## Band gaps in crystals of space group I-42d, calculated values

Values of band gaps for 8 crystals of space group I-42d. They were calculated in VASP with r2SCAN0. The calculations use structures relaxed beforehand with PBE. The column for mean atomic mass is not computed. It is taken from the chemical formula.

```json
[
  {"crystal": "CuBiS2", "band gap (eV)": 1.64, "mean atomic mass (u)": 84},
  {"crystal": "GaCuS2", "band gap (eV)": 2.80, "mean atomic mass (u)": 49},
  {"crystal": "Si2PbN4", "band gap (eV)": 3.00, "mean atomic mass (u)": 46},
  {"crystal": "ScCuS2", "band gap (eV)": 3.10, "mean atomic mass (u)": 43},
  {"crystal": "AlCuS2", "band gap (eV)": 4.04, "mean atomic mass (u)": 39},
  {"crystal": "ZrSi2N4", "band gap (eV)": 5.08, "mean atomic mass (u)": 29},
  {"crystal": "HfSi2N4", "band gap (eV)": 5.22, "mean atomic mass (u)": 42},
  {"crystal": "Si2GeN4", "band gap (eV)": 5.62, "mean atomic mass (u)": 26}
]
```

There is a tendency here. Crystals with a larger band gap usually have a lower mean atomic mass. Compare HfSi2N4 with AlCuS2. HfSi2N4 has the larger band gap (5.22 eV against 4.04 eV), but its mean atomic mass is higher (42 u against 39 u). The 4 crystals that contain sulfur have a mean band gap of 2.90 eV. The others have a mean band gap of 4.73 eV. The band gap of Si2GeN4 is 5.62 eV, the largest here. The band gap of CuBiS2 is 1.64 eV, the smallest here.